Crystals of space group C2/m: band gaps

The band gaps of 12 crystals of space group C2/m are shown below. They were computed with VASP at the LAK level. Structure relaxation was done earlier, with PBE. The mean atomic mass depends only on the formula. The calculations do not affect it.

```
crystal,mean atomic mass (u),band gap (eV)
Fe3Ni2,57.0,0.00
Bi,209.0,0.00
Mn5CdTe6,96.1,0.00
PdPtTe4,135.3,0.00
W2MoSi6,70.2,0.00
Sc5AlN6,28.0,0.85
Pb3TeSe2,151.2,1.09
MgMoPb2O6,63.1,1.77
MgSnO3,38.2,2.78
MgV2O6,24.7,2.80
Lu2Si2O7,47.1,5.35
MgSiO3,20.1,5.45
```

Most crystals with a higher mean atomic mass show a smaller band gap. Pb3TeSe2 goes against this tendency when set beside Fe3Ni2. Its mean atomic mass is higher (151.2 u against 57.0 u). Its band gap is larger (1.09 eV against 0.00 eV). MgMoPb2O6 is another exception. Its mean atomic mass of 63.1 u is higher than that of Sc5AlN6 (28.0 u), yet its band gap of 1.77 eV is larger than the 0.85 eV of Sc5AlN6. Averaged over the 5 crystals that contain oxygen, the band gap is 3.63 eV. Averaged over the others, it is 0.28 eV.